## Crystals that contain oxygen: shear modulus and maximum zone-centre phonon frequency without LO shift

Set: 8 crystals that contain oxygen. Quantities: shear modulus and maximum zone-centre phonon frequency without LO shift. Source: PET-OMat-S calculations in UPET 0.3.1.

```
crystal                shear modulus (GPa)  max. phonon at Γ, no LO shift (cm⁻¹)
MgCd3Cu2O6 (P31m)                     18.5                                   523
MnZn3Cd2O6 (P3m1)                     31.2                                   542
W2TeS6O3 (Cmmm)                       43.9                                   616
Hf4Ti2SiGeO16 (P-4m2)                 71.5                                   962
HfTaO4 (P-42_1m)                      86.7                                   637
HfMoO4 (P2_1)                         97.0                                   734
Hf2TiVO8 (C2/m)                      102.3                                   770
SiGe2SnO8 (Cmm2)                     118.0                                   800
```

In most cases, where the shear modulus is higher, the maximum zone-centre phonon frequency without LO shift is higher. Compare HfMoO4 and Hf4Ti2SiGeO16. HfMoO4 has the higher shear modulus, 97.0 GPa against 71.5 GPa. Its maximum zone-centre phonon frequency without LO shift, 734 cm⁻¹, is still lower than the 962 cm⁻¹ of Hf4Ti2SiGeO16. Split the table by whether the crystals contain hafnium. The 4 that do have a mean shear modulus of 89.4 GPa. The others have 52.9 GPa.